# Effective hole mass, effective electron mass and mean nearest-neighbour distance in crystals of space group Pm

The table below lists the effective hole mass, effective electron mass and mean nearest-neighbour distance of 11 crystals of space group Pm, all of which I calculated with r2SCAN in VASP.

```
crystal	hole mass (mₑ)	electron mass (mₑ)	mean nearest-neighbour distance (Å)
ZrSiGe2O8	1.58	0.556	1.869
Si2GeSnO8	1.38	0.358	1.829
AlGaIn2N4	0.41	0.136	1.964
Cd4TeSeS2	0.29	0.120	2.599
ScAlGa4In2As8	0.19	0.068	2.487
Si11Ge5	0.17	0.267	2.367
Al2Ga3InAs6	0.16	0.077	2.464
Al2GaIn3As6	0.14	0.062	2.497
AlGa2SbAs2	0.13	0.071	2.486
AlIn2As3	0.13	0.057	2.534
AlIn3As4	0.12	0.048	2.549
```

On the whole, the mean nearest-neighbour distance is smaller where the effective electron mass is larger. The mean nearest-neighbour distance of Cd4TeSeS2 is larger than that of ScAlGa4In2As8 (2.599 Å against 2.487 Å), even though Cd4TeSeS2 has the larger effective electron mass (0.120 mₑ against 0.068 mₑ). The mean nearest-neighbour distance ranges from 1.829 Å for Si2GeSnO8 to 2.599 Å for Cd4TeSeS2.